A table of formation energy, band gap and volume per atom for crystals of space group C2/m that contain sulfur

We calculated the formation energy, band gap and volume per atom of 12 crystals of space group C2/m that contain sulfur with PBEsol, using VASP, and collected the results in the table below.

```
crystal      formation energy (eV/atom)  band gap (eV)  volume per atom (Å³)
SnPb4Te4S                        −0.378           0.26                31.261
Pb6Te2SeS3                       −0.470           0.30                28.583
Zn3As2S2Cl8                      −0.718           2.40                26.931
SnPb5Se3S3                       −0.525           0.00                26.665
TiSn3Se4S4                       −0.536           0.00                23.717
Zn3Bi2S2Cl8                      −0.894           2.62                23.443
Zn3Sb2S2Cl8                      −0.829           2.54                23.206
Ti2MoSnS8                        −0.894           0.00                19.833
NbCuS3                           −0.562           0.00                19.586
CaH2CS3Cl                        −0.665           0.39                18.850
TiAgS2                           −0.961           0.00                18.285
Sr2PtSO6                         −1.771           1.86                13.976
```

On the whole, the volume per atom and the formation energy rise together, though not in every case. Zn3Bi2S2Cl8 and CaH2CS3Cl go against this. Zn3Bi2S2Cl8 has the larger volume per atom (23.443 Å³ against 18.850 Å³), yet its formation energy is lower (−0.894 eV/atom against −0.665 eV/atom). By volume per atom, SnPb4Te4S comes out on top with 31.261 Å³ and Sr2PtSO6 at the bottom with 13.976 Å³.